Here are 6 crystals of space group Pmmm with their mean nearest-neighbour distance and lattice parameter c. The values come from PBE+D3(BJ) calculations run in VASP.

<table>
<tr><th>crystal</th><th>mean nearest-neighbour distance (Å)</th><th>c (Å)</th></tr>
<tr><td>Te3O4</td><td>2.086</td><td>8.555</td></tr>
<tr><td>NbSbI4Cl4</td><td>2.616</td><td>9.461</td></tr>
<tr><td>VSbI4Cl4</td><td>2.559</td><td>9.412</td></tr>
<tr><td>Li2SiPbO4</td><td>1.952</td><td>7.153</td></tr>
<tr><td>BiSbI4Cl4</td><td>2.736</td><td>8.942</td></tr>
<tr><td>Ag2SiPbO4</td><td>2.136</td><td>7.929</td></tr>
</table>

Of all the crystals here, Li2SiPbO4 has the smallest mean nearest-neighbour distance, 1.952 Å, and BiSbI4Cl4 the largest, 2.736 Å. On the whole, mean nearest-neighbour distance goes up with lattice parameter c: where the lattice parameter c is larger, the mean nearest-neighbour distance tends to be larger too. Te3O4 and Ag2SiPbO4 go against this. Te3O4 has the larger lattice parameter c of the two (8.555 Å against 7.929 Å), yet its mean nearest-neighbour distance is smaller: 2.086 Å against 2.136 Å.